Each row gives one of 9 sheets that contain bromine. The columns hold the ionisation energy, band gap and electron affinity, as calculated with HSE06@PBE in GPAW. The geometries used here come from an earlier relaxation with r2SCAN+D3(BJ).

| crystal | form | ionisation energy (eV) | band gap (eV) | electron affinity (eV) |
|---|---|---|---|---|
| AuBr | 2 layers | 5.738 | 2.6 | 3.1 |
| NbSeSBr2 | single layer | 5.865 | 2.0 | 3.8 |
| NbS2Br2 | single layer | 5.966 | 2.6 | 3.4 |
| IrBr3 | 2 layers | 6.503 | 2.9 | 3.6 |
| ZrBrN | 3 layers | 7.042 | 3.1 | 3.9 |
| BiBr3 | single layer | 7.715 | 3.8 | 3.9 |
| CdGeBr6 | single layer | 7.750 | 2.6 | 5.1 |
| CdBr2 | turned 180°, Br over Cd | 7.972 | 4.2 | 3.8 |
| InBr3 | 2 layers | 8.062 | 3.9 | 4.1 |

A larger electron affinity usually goes with a higher ionisation energy here. This is a tendency, not a strict rule. ZrBrN and CdBr2 do not fit the tendency. The electron affinity is 3.9 eV for ZrBrN and 3.8 eV for CdBr2. The ionisation energy is 7.042 eV for ZrBrN and 7.972 eV for CdBr2, so the ionisation energy of ZrBrN is lower. The electron affinity is largest for CdGeBr6, with 5.1 eV. It is smallest for AuBr, with 3.1 eV.